Calculated values for crystals of space group P312, shear modulus, elastic constant C33, Poisson's ratio and lattice parameter a

For 7 crystals of space group P312 we calculated the shear modulus, elastic constant C33, Poisson's ratio and lattice parameter a with PET-OMAD-S, using UPET. The results are collected in the table below.

| crystal | shear modulus (GPa) | C33 (GPa) | Poisson's ratio | a (Å) |
|---|---|---|---|---|
| LiPtClO6 | 28.08 | 67.23 | 0.344 | 4.8650 |
| LiPdClO6 | 28.10 | 68.83 | 0.335 | 4.8231 |
| TiAl7Rh3W | 60.25 | 268.48 | 0.316 | 4.8428 |
| NbAl7Rh3W | 63.09 | 277.50 | 0.318 | 4.8667 |
| TaAl7Rh3W | 66.93 | 287.27 | 0.315 | 4.8593 |
| Ta6CN2 | 133.47 | 428.61 | 0.284 | 5.2972 |
| ZrHfMo4N6 | 179.06 | 683.44 | 0.256 | 5.0148 |

The highest elastic constant C33 in the table belongs to ZrHfMo4N6, and the lowest elastic constant C33 belongs to LiPtClO6. Every crystal holds the same position whether the table is ordered by shear modulus or by elastic constant C33.